### Debye temperature and mean nearest-neighbour distance for a set of crystals of space group P3m1

This table gathers calculated values of Debye temperature and mean nearest-neighbour distance for 9 crystals of space group P3m1. The calculations used SevenNet-l3i5 and were run in SevenNet.

```
crystal      elastic Debye temperature (K)  mean nearest-neighbour distance (Å)
Sr4Li4Al3Sn                          232.2                               3.1144
Sr4Li4AlSn3                          211.2                               3.1074
GaIn2Sb3                             164.5                               2.7895
GaInSb2                              170.2                               2.7467
Co3Ni2Pd5                            344.6                               2.5659
Si2GeSn3                             233.5                               2.5648
SiGe                                 377.3                               2.4162
TiGeC2                               504.8                               2.0076
InAlN2                               507.0                               1.9737
```

The Debye temperature ranges from 164.5 K for GaIn2Sb3 to 507.0 K for InAlN2. The mean nearest-neighbour distance and the Debye temperature broadly move in opposite directions: where the mean nearest-neighbour distance is larger, the Debye temperature is mostly lower. The trend does not hold for Sr4Li4Al3Sn and GaIn2Sb3. Although Sr4Li4Al3Sn has the larger mean nearest-neighbour distance (3.1144 Å versus 2.7895 Å), its Debye temperature of 232.2 K is higher than the 164.5 K of GaIn2Sb3. The mean Debye temperature comes to 225.6 K across the 3 crystals that contain tin, and to 344.7 K across the others.